### Table of change in volume per atom and distance to the site's neighbours for indium-doped crystals that contain selenium

Here we collect the change in volume per atom and distance to the site's neighbours of 12 indium-doped crystals that contain selenium. The values come from calculations with PET-OMAD-S, run in UPET 0.3.1.

\begin{tabular}{lrrrr}
\hline
crystal & crystal structure & defect & change in volume (\%) & mean distance to neighbours (Å) \\
\hline
Zn2SeS & P-4m2 & In-doped, cell of 32 atoms & 2.16 & 2.49 \\
Zn3Ga2Se6 & R3 & In-doped, cell of 33 atoms & 1.63 & 2.60 \\
ZnCdSe2 & R3m & In-doped, cell of 28 atoms & 2.46 & 2.65 \\
SnSeS & I4\_1md & In-doped, cell of 24 atoms & -0.02 & 2.69 \\
Zn2TeSe & R3m & In-doped, cell of 28 atoms & 2.17 & 2.71 \\
IrSnSe & P2\_1/c & In-doped, cell of 36 atoms & 0.11 & 2.73 \\
CdHgTeSe & R3m & In-doped, cell of 28 atoms & 0.68 & 2.75 \\
Pb6SeS5 & P2/m & In-doped, cell of 24 atoms & -1.55 & 2.75 \\
Cd3Se2S & P-3m1 & In-doped, cell of 24 atoms & 0.39 & 2.80 \\
ZnSnTeSe & R3m & In-doped, cell of 28 atoms & -0.63 & 2.94 \\
GeSn4Te4Se & Cm & In-doped, cell of 30 atoms & -0.61 & 3.10 \\
TlMo3Se3 & P6\_3/m & In-doped, cell of 28 atoms & -0.61 & 3.46 \\
\hline
\end{tabular}

The distance to the site's neighbours is largest for In-doped TlMo3Se3, at 3.46 Å. It is smallest for In-doped Zn2SeS, at 2.49 Å. Crystals with a larger distance to the site's neighbours mostly have a smaller change in volume per atom. In-doped CdHgTeSe and In-doped SnSeS go against this trend. In-doped CdHgTeSe has the larger distance to the site's neighbours of the two, 2.75 Å against 2.69 Å. Yet its change in volume per atom is larger: 0.68 % against -0.02 %. In-doped IrSnSe and In-doped Pb6SeS5 have nearly the same distance to the site's neighbours, 2.73 Å and 2.75 Å. Their change in volume per atom differs clearly: 0.11 % against -1.55 %.